## Numerical experiment: substitution energy and maximum gap near the Fermi level of point defects in crystals that contain magnesium

The following table gives the substitution energy and maximum gap near the Fermi level of 11 point defects in crystals that contain magnesium. The values are results of HSE06 calculations carried out in VASP 6.6.1.

```
crystal,crystal structure,defect,substitution energy (eV),max. gap near the Fermi level (eV)
MgSiO3,C2/c,"Bi-doped, cell of 40 atoms",8.16,3.1
MgMoO4,C2/m,"V-doped, cell of 24 atoms",0.89,3.2
Mg8SiGe3,Pm-3m,"P-doped, cell of 24 atoms",-0.37,0.3
BaMgF4,Cmc2_1,"Zn-doped, cell of 24 atoms",3.60,8.3
MgSe,zinc blende,"Cd-doped, cell of 54 atoms",1.33,3.5
Mg3BN3,P6_3/mmc,"Se-doped, cell of 56 atoms",1.81,1.8
MgSiN2,Pna2_1,"F-doped, cell of 32 atoms",1.22,3.9
MgGeN2,Pna2_1,"As-doped, cell of 32 atoms",2.79,3.1
MgTi2O5,Cmcm,"Se-doped, cell of 48 atoms",6.14,3.1
MgTe,R3m,"As-doped, cell of 42 atoms",2.29,2.1
Mg2Si2AsP3,C2,"Te-doped, cell of 64 atoms",1.25,1.8
```

The maximum gap near the Fermi level and the substitution energy show no evident connection here. The maximum gap near the Fermi level ranges from 0.3 eV for P-doped Mg8SiGe3 to 8.3 eV for Zn-doped BaMgF4. The defects are neutral, and their energies refer to atoms exchanged with the pure elements.